Results for crystals of space group P4/mmm: maximum atomic spin moments

This table contains maximum atomic spin moments of 6 crystals of space group P4/mmm. The values come from MGGAC calculations run in VASP. The geometries were taken from a previous relaxation with PBEsol. The mean atomic mass is not a calculated result. It follows from the chemical formula.

```
crystal     mean atomic mass (u)  max. spin moment of an atom (μB)
Sc2AlCo                    43.96                               1.4
Sc2GaCo                    54.64                               1.5
TiZnAu6                   161.88                               1.1
Sc2InCo                    65.92                               1.5
Mn2AlCo4Ge                 55.65                               3.2
Mn2CoPt                    90.97                               3.6
```

In this table, mean atomic mass and maximum atomic spin moment appear unrelated. Mean maximum atomic spin moment: 1.5 μB for the 3 crystals that contain scandium, 2.6 μB for the remaining ones. With almost equal mean atomic mass values, 54.64 u for Sc2GaCo and 55.65 u for Mn2AlCo4Ge, the two differ clearly in maximum atomic spin moment: 1.5 μB against 3.2 μB. The maximum atomic spin moment ranges from 1.1 μB for TiZnAu6 to 3.6 μB for Mn2CoPt.